## Table of band gap and mean nearest-neighbour distance for films that contain phosphorus

The table below lists the band gap and mean nearest-neighbour distance of 11 films that contain phosphorus, all calculated with r2SCAN+D3(BJ) in the unnamed plane-wave code.

```
crystal         crystal structure    film  band gap (eV)  mean nearest-neighbour distance (Å)
Nb2As3P(010)                   Cm   6.7 Å           0.00                               2.5049
Cu2PS4(100)                 I-42m  13.3 Å           0.00                               2.1009
ZnP2(010)                  Pna2_1  10.2 Å           0.00                               2.2201
RuP3(001)                     P-1  18.1 Å           0.00                               2.2138
HfP(11-20)               P6_3/mmc   9.1 Å           0.00                               2.5072
AlGa4P5(100)                 Imm2   5.8 Å           0.70                               2.3289
GaInAsP(11-20)                R3m   6.2 Å           0.72                               2.4058
GaAlP2(110)                 I-42d   5.8 Å           0.77                               2.3287
GaIn2AsP2(010)                 Cc  12.3 Å           1.35                               2.4258
LiZnP(110)           half-Heusler  10.2 Å           1.39                               2.4097
Al2GaAsP2(010)               Imm2   7.8 Å           1.50                               2.3471
```

We see no clear link between the mean nearest-neighbour distance and the band gap among these crystals. With mean nearest-neighbour distances of 2.4058 Å and 2.4097 Å, GaInAsP(11-20) and LiZnP(110) are nearly alike in this respect, yet the band gap of GaInAsP(11-20) is 0.72 eV and that of LiZnP(110) is 1.39 eV.